Computed with PBE+D3(BJ) (CP2K 2026.2): density and volume per atom for 13 crystals that contain arsenic. Only the mean atomic mass is not a calculated value. It follows from the formula. Some of these crystals exist only on paper, and calculations of this kind can't show which of them can be made.

```
crystal       structure  density (g/cm³)  mean atomic mass (u)  volume per atom (Å³)
AlIn4Sb3As2          Cm            5.302                100.14                 31.36
AlGaIn2Sb3As       Amm2            5.202                 95.82                 30.59
AlIn2BSb2As2       Cmm2            5.309                 82.60                 25.83
GaIn4As2P3           Cm            4.974                 77.18                 25.77
CaCdAsBr          P-6m2            4.152                 76.83                 30.73
B2BiAs            P-4m2            7.526                 76.38                 16.85
In5AsP3N             Cm            5.222                 75.60                 24.04
GaSb2AsP2          P3m1            4.544                 75.02                 27.41
Ga5InSb2AsP3         Pm            4.951                 72.90                 24.45
Zn3As2            Pn-3m            5.654                 69.20                 20.32
Ca2AsF            P-3m1            3.091                 43.52                 23.38
CsAs4F13            I-4            3.660                 37.75                 17.13
Mg2As2O7           C2/m            3.838                 28.22                 12.21
```

The volume per atom and the mean atomic mass tend to move together: larger volume per atom, higher mean atomic mass. An exception: Ga5InSb2AsP3 has a larger volume per atom than B2BiAs (24.45 Å³, 16.85 Å³), and still its mean atomic mass is lower (72.90 u, 76.38 u).

The volume per atom ranges from 12.21 Å³ for Mg2As2O7 to 31.36 Å³ for AlIn4Sb3As2. Averaged over the 3 crystals that contain aluminium, the volume per atom is 29.26 Å³, against 22.23 Å³ for the rest.